Table of density of states near the Fermi level and formation energy for crystals that contain platinum

This table covers 9 crystals that contain platinum. Listed are density of states near the Fermi level and formation energy, calculated at the PBE level with SIESTA 5.4.2. The mean atomic mass needs no calculation. It is fixed by the formula.

\begin{tabular}{lrrrr}
\hline
crystal & structure & DOS within 0.2 eV of the Fermi level (states/eV per atom) & mean atomic mass (u) & formation energy (eV/atom) \\
\hline
Pt2Ir & Immm & 1.74 & 194 & 0.093 \\
NiCuPt2 & P-6m2 & 1.38 & 128 & -0.058 \\
FeCoNi3Pt3 & Pmm2 & 1.22 & 110 & -0.125 \\
Pt7SiGe & P3m1 & 0.49 & 163 & -0.237 \\
Ti2Pt3Ir3B2 & P4mm & 0.48 & 128 & -0.435 \\
Al2AgPtRu2 & P4mm & 0.47 & 93 & -0.265 \\
Ta2Pt3Ir3B2 & P4mm & 0.35 & 155 & -0.265 \\
Pt2Si3 & P6\_3/mmc & 0.31 & 95 & -0.461 \\
Pt2SiGe & Pmn2\_1 & 0.25 & 123 & -0.523 \\
\hline
\end{tabular}

At the top of the formation energy range is Pt2Ir with 0.093 eV/atom. At the bottom is Pt2SiGe with -0.523 eV/atom. The table shows a tendency for density of states near the Fermi level to be higher where formation energy is higher.

Compare Ta2Pt3Ir3B2 and Ti2Pt3Ir3B2: Ta2Pt3Ir3B2 has the higher formation energy (-0.265 eV/atom, -0.435 eV/atom), yet its density of states near the Fermi level of 0.35 states/eV per atom is lower than that of Ti2Pt3Ir3B2, 0.48 states/eV per atom. Averaged over the 3 crystals that contain silicon, formation energy is -0.407 eV/atom. Over the other crystals it is -0.176 eV/atom.